### Transverse speed of sound, volume per atom and formation energy computed for crystals that contain tungsten

Listed below are 8 crystals that contain tungsten with their transverse speed of sound, volume per atom and formation energy, as calculated with PET-OMat-S in UPET.

<table>
<tr><th>crystal</th><th>structure</th><th>transverse speed of sound (km/s)</th><th>volume per atom (Å³)</th><th>formation energy (eV/atom)</th></tr>
<tr><td>WMo2N3</td><td>P6_3/mmc</td><td>4.4</td><td>10.1</td><td>-0.4186</td></tr>
<tr><td>Nb3VWC5</td><td>R3m</td><td>4.3</td><td>10.8</td><td>-0.3415</td></tr>
<tr><td>TaW2Mo</td><td>C2/c</td><td>2.5</td><td>16.5</td><td>-0.0786</td></tr>
<tr><td>Nb6W</td><td>Fmmm</td><td>1.6</td><td>18.0</td><td>-0.0036</td></tr>
<tr><td>Pt2WMo5</td><td>P-4m2</td><td>2.3</td><td>15.7</td><td>-0.1042</td></tr>
<tr><td>Ta2W3MoC6</td><td>Cm</td><td>3.9</td><td>10.8</td><td>-0.2234</td></tr>
<tr><td>Ti2W5</td><td>Fmmm</td><td>2.3</td><td>16.2</td><td>-0.0261</td></tr>
<tr><td>W3MoN4</td><td>P-6m2</td><td>3.1</td><td>10.3</td><td>-0.2635</td></tr>
</table>

The highest transverse speed of sound was calculated for WMo2N3, at 4.4 km/s, and the lowest transverse speed of sound for Nb6W, at 1.6 km/s. Crystals with a higher transverse speed of sound tended to have a lower formation energy. Compared with Pt2WMo5, TaW2Mo had a higher transverse speed of sound, 2.5 km/s against 2.3 km/s, but a higher formation energy, -0.0786 eV/atom against -0.1042 eV/atom, contrary to the tendency.